# Point defects in crystals that contain arsenic: maximum shift of a host atom and outward shift of the neighbours from calculation

Each of the 9 point defects in crystals that contain arsenic in this table has its maximum shift of a host atom and outward shift of the neighbours from a GFN1-xTB calculation run in tblite.

\begin{tabular}{lrrrr}
\hline
crystal & crystal structure & defect & max. shift of a host atom (Å) & mean outward shift of neighbours (Å) \\
\hline
Al2InAsP2 & Imm2 & As-on-In antisite, cell of 30 atoms & 0.51 & -0.1 \\
AlGaAsP & Pmm2 & Al-on-P antisite, cell of 32 atoms & 0.22 & 0.0 \\
GaAlAs2 & C2 & Ga-on-Al antisite (site 1 of 2), cell of 36 atoms & 0.08 & 0.1 \\
AlGa5As6 & Pm & As vacancy (site 4 of 6), cell of 23 atoms & 0.73 & -0.2 \\
Al3GaAs2P2 & Cm & Al-on-Ga antisite, cell of 32 atoms & 0.07 & -0.1 \\
AlGa2As3 & Pm & As vacancy (site 5 of 6), cell of 23 atoms & 0.73 & -0.3 \\
GaIn4As2P3 & R3m & P-on-As antisite (next to 4 In), cell of 30 atoms & 0.06 & 0.0 \\
Ga3InAs4 & P-43m & As vacancy, cell of 31 atoms & 1.13 & -0.4 \\
Ga2AsP & P3m1 & Ga vacancy (next to 1 As and 3 P), cell of 35 atoms & 0.14 & 0.0 \\
\hline
\end{tabular}

Where the outward shift of the neighbours is larger, the maximum shift of a host atom is usually smaller. One pair that goes against it is the Al-on-P antisite in AlGaAsP and the Al-on-Ga antisite in Al3GaAs2P2. Although the Al-on-P antisite in AlGaAsP has the larger outward shift of the neighbours, 0.0 Å compared with -0.1 Å, its maximum shift of a host atom of 0.22 Å is larger than the 0.07 Å of the Al-on-Ga antisite in Al3GaAs2P2.